Below are band gap and effective hole mass of 6 crystals with the zinc-blende structure. They come from WC calculations run in Elk 10.4.9. Structure relaxation was done separately, with PBEsol. No calculation was needed for the mean atomic mass. The formula gives it.

```
crystal	band gap (eV)	hole mass (mₑ)	mean atomic mass (u)
SiSn	0.447	0.08	73
InP	0.524	0.10	73
CdSe	0.434	0.12	96
SiGe	0.480	0.14	50
AlAs	1.345	0.23	51
BAs	1.100	0.23	43
```

As a tendency, a larger effective hole mass goes with a larger band gap. CdSe and SiSn go against the tendency. The effective hole mass is larger for CdSe, at 0.12 mₑ against 0.08 mₑ. Its band gap is still smaller, at 0.434 eV against 0.447 eV. The band gap ranges from 0.434 eV for CdSe to 1.345 eV for AlAs.